Calculated density of states near the Fermi level, change in volume per atom and substitution energy of point defects in crystals that contain iridium

The table below holds 8 point defects in crystals that contain iridium. Its columns give the density of states near the Fermi level, change in volume per atom and substitution energy. The values come from calculations with PBE in Quantum ESPRESSO.

\begin{tabular}{lrrrrr}
\hline
crystal & crystal structure & defect & DOS within 0.4 eV of the Fermi level (states/eV per atom) & change in volume (\%) & substitution energy (eV) \\
\hline
Ir2P & antifluorite & Se-doped, cell of 24 atoms & 0.3 & 1.54 & 2.9 \\
Ti3Ir & Pm-3n & Hg-doped, cell of 32 atoms & 1.3 & 1.36 & 1.7 \\
Ir3WO8 & Immm & Ta-doped, cell of 24 atoms & 0.4 & 1.33 & -5.9 \\
IrRu & R-3m & In-doped, cell of 32 atoms & 1.0 & 1.21 & 1.1 \\
PdIrGe & P4/nmm & Au-doped, cell of 24 atoms & 0.6 & 1.15 & 0.4 \\
Ir & fcc & Pd-doped, cell of 27 atoms & 1.0 & 0.19 & 0.5 \\
IrO2 & P4\_2/mnm & H-doped, cell of 24 atoms & 0.5 & -0.87 & 2.7 \\
LaIn5Ir & P4/mmm & Al-doped, cell of 28 atoms & 0.4 & -0.90 & 0.3 \\
\hline
\end{tabular}

The highest density of states near the Fermi level in the table is that of Hg-doped Ti3Ir. The lowest is that of Se-doped Ir2P. There is no clear tendency linking the density of states near the Fermi level to the substitution energy here.

The defects are neutral. Their energies are for atoms exchanged with the pure elements.